Using UPET and PET-OMat-S+D3(BJ), I worked out the maximum shift of a host atom and defect formation energy of 16 point defects in crystals that contain selenium. The results are gathered in the table.

```
crystal	crystal structure	defect	max. shift of a host atom (Å)	defect formation energy (eV)
HfSeS	P2/m	Hf vacancy (next to 2 S and 4 Se), cell of 23 atoms	0.232	7.791
Na2SeO4	Fddd	Na vacancy, cell of 27 atoms	0.250	5.217
MoSe2	P6_3/mmc	Mo vacancy, cell of 23 atoms	0.050	4.895
Zn3Se2S	P3m1	S interstitial, cell of 25 atoms	1.022	1.817
Sn2SeS3	P3m1	Se-on-Sn antisite (next to 3 S and 3 Se), −1% biaxial strain in the (0001) plane, cell of 24 atoms	0.042	1.713
Sb2Te2Se	R-3m	Se interstitial, +2% biaxial strain in the (0001) plane, cell of 36 atoms	0.936	1.682
GeSeS	P3m1	S vacancy (site 2 of 2), cell of 23 atoms	0.412	1.214
HfSnSe4	P-3m1	H interstitial, cell of 25 atoms	0.371	0.531
Ga3InSe4	P3m1	In-on-Ga antisite (site 1 of 3), cell of 32 atoms	0.206	0.139
SbSeBr	Pnma	Br-on-Se antisite, cell of 24 atoms	0.271	0.030
HfSn2SeS5	P3m1	Sn interstitial, cell of 37 atoms	1.361	0.018
Zn3Hg3TeSe5	P3m1	Hg vacancy (next to 1 Se and 3 Te), cell of 35 atoms	0.479	-0.003
Ga2SeS	P-6m2	S-on-Se antisite, cell of 72 atoms	0.040	-0.370
GaIn5Te2Se4	P3m1	Se-on-Te antisite (site 2 of 2), cell of 36 atoms	0.087	-0.570
Al2TeSe	R3m	Se-on-Te antisite, cell of 52 atoms	0.114	-0.872
SeS2	C2	Li interstitial, cell of 25 atoms	0.317	-1.238
```

The defect formation energy tells me little about the maximum shift of a host atom here. The two do not seem to be related in any clear way. If I separate the 3 crystals that contain gallium from the others, their mean maximum shift of a host atom comes to 0.111 Å, compared with 0.451 Å.

These are neutral defects, with energies counted for atoms exchanged with the pure elements.